Outward shift of the neighbours, maximum shift of a host atom and defect formation energy across point defects in crystals that contain barium

The table lists the outward shift of the neighbours, maximum shift of a host atom and defect formation energy of 13 point defects in crystals that contain barium, calculated with PBE in Quantum ESPRESSO.

\begin{tabular}{lrrrrr}
\hline
crystal & crystal structure & defect & mean outward shift of neighbours (Å) & max. shift of a host atom (Å) & defect formation energy (eV) \\
\hline
BaIn4Si3 & P4/mmm & In vacancy, cell of 31 atoms & 0.059 & 0.155 & 0.278 \\
Ba2CuSeO2 & P4/mmm & Cu vacancy, cell of 23 atoms & 0.197 & 0.197 & 0.560 \\
BaPdF4 & I4/mcm & Pd vacancy, cell of 23 atoms & -0.260 & 2.946 & 1.767 \\
BaAlGe & P-6m2 & Ge vacancy, cell of 23 atoms & -0.124 & 0.124 & 2.279 \\
BaTi2As2O & P4/mmm & As vacancy, cell of 23 atoms & 0.101 & 0.137 & 2.552 \\
Ba2SrTi3O9 & P4mm & O vacancy (site 6 of 6), cell of 29 atoms & 0.382 & 0.382 & 5.147 \\
BaCaTi2O6 & P4mm & O vacancy (site 3 of 4), cell of 29 atoms & -0.122 & 0.363 & 5.298 \\
BaSrNb2O6 & P4/mmm & O vacancy (site 3 of 3), cell of 29 atoms & 0.010 & 0.052 & 6.161 \\
Ba2ZrO4 & I4/mmm & Ba vacancy, cell of 34 atoms & 0.175 & 0.278 & 7.433 \\
BaZrO3 & cubic perovskite & Ba vacancy, cell of 39 atoms & 0.121 & 0.121 & 8.069 \\
BaSrTi2O6 & I4mm & Ba vacancy, cell of 39 atoms & 0.027 & 0.083 & 8.367 \\
BaPbS2O8 & Pmc2\_1 & S vacancy (site 2 of 2), cell of 23 atoms & -0.379 & 1.831 & 8.549 \\
BaF2 & fluorite & Ba vacancy, cell of 23 atoms & 0.307 & 0.307 & 13.282 \\
\hline
\end{tabular}

Among the crystals listed, the O vacancy in Ba2SrTi3O9 has the largest outward shift of the neighbours (0.382 Å) and the S vacancy in BaPbS2O8 the smallest (-0.379 Å). Within this set, the outward shift of the neighbours shows no consistent dependence on the maximum shift of a host atom. Defect energies are stated for neutral defects, with atoms exchanged with the pure elements.